The table lists minimum optical phonon frequency and maximum zone-centre phonon frequency without LO shift for 8 crystals of space group P4/mmm that contain oxygen, calculated with SevenNet-0 in SevenNet 0.13.0. The mean atomic mass is derived from the formula alone.

| crystal | min. optical phonon at Γ (cm⁻¹) | max. phonon at Γ, no LO shift (cm⁻¹) | mean atomic mass (u) |
|---|---|---|---|
| Zr2AgSbO6 | -266.35 | 734.13 | 51 |
| Sr2LaNbO6 | -279.01 | 743.85 | 50 |
| LaNbPb2O6 | -348.05 | 764.98 | 74 |
| Mg2TiCrO6 | -241.23 | 697.16 | 24 |
| Zr2CuSbO6 | -271.40 | 735.34 | 46 |
| DyY2ClO4 | -72.20 | 541.23 | 55 |
| Zr2AuSbO6 | -260.61 | 700.73 | 60 |
| BaFeCO2 | -253.29 | 744.14 | 47 |

The maximum zone-centre phonon frequency without LO shift is mostly lower where the minimum optical phonon frequency is higher. BaFeCO2 and Zr2AgSbO6 break the pattern. The minimum optical phonon frequency of BaFeCO2 is higher (-253.29 cm⁻¹ against -266.35 cm⁻¹), but its maximum zone-centre phonon frequency without LO shift is higher (744.14 cm⁻¹ against 734.13 cm⁻¹). In the series Zr2CuSbO6 735.34 cm⁻¹, Zr2AgSbO6 734.13 cm⁻¹, Zr2AuSbO6 700.73 cm⁻¹, one element moves down its group and the maximum zone-centre phonon frequency without LO shift falls at each step. The highest maximum zone-centre phonon frequency without LO shift belongs to LaNbPb2O6 (764.98 cm⁻¹), the lowest to DyY2ClO4 (541.23 cm⁻¹). Negative frequencies in the table denote imaginary modes, so the structure is not stable in this form.